### Computed values of substitution energy, distance to the site's neighbours, maximum atomic spin moment and gap between filled and empty levels for point defects in crystals that contain bromine

Calculations with r2SCAN in the unnamed plane-wave code yield the substitution energy, distance to the site's neighbours, maximum atomic spin moment and gap between filled and empty levels of 7 point defects in crystals that contain bromine, which the table collects.

| crystal | crystal structure | defect | substitution energy (eV) | mean distance to neighbours (Å) | max. spin moment of an atom (μB) | gap between filled and empty levels (eV) |
|---|---|---|---|---|---|---|
| Th2BrN2Cl | P2_1/m | Te-doped, cell of 24 atoms | 2.958 | 3.637 | 0.41 | 0.06 |
| Ac2BrClO2 | P4mm | Se-doped, cell of 24 atoms | 3.135 | 3.665 | 0.64 | 0.58 |
| KZn2BBr2O3 | R32 | As-doped, cell of 36 atoms | 5.854 | 2.029 | 0.25 | 1.13 |
| YBi2BrO4 | P4/mmm | S-doped, cell of 32 atoms | 2.703 | 3.648 | 0.66 | 0.00 |
| NiBr2 | – | S-doped, sheet, cell of 36 atoms | 1.772 | 2.291 | 1.54 | 0.00 |
| SrHBr | P4/nmm | S-doped, cell of 48 atoms | 2.489 | 3.102 | 0.60 | 0.91 |
| CdBr2 | – | Ga-doped, sheet, cell of 36 atoms | 1.532 | 2.774 | 0.36 | 0.60 |

On the whole, a larger maximum atomic spin moment goes with a smaller gap between filled and empty levels. The tendency does not hold for Se-doped Ac2BrClO2 and Te-doped Th2BrN2Cl. Although Se-doped Ac2BrClO2 has a larger maximum atomic spin moment (0.64 μB, compared with 0.41 μB), its gap between filled and empty levels is larger: 0.58 eV against 0.06 eV. The defects carry no charge, and atoms removed or added are exchanged with the pure elements.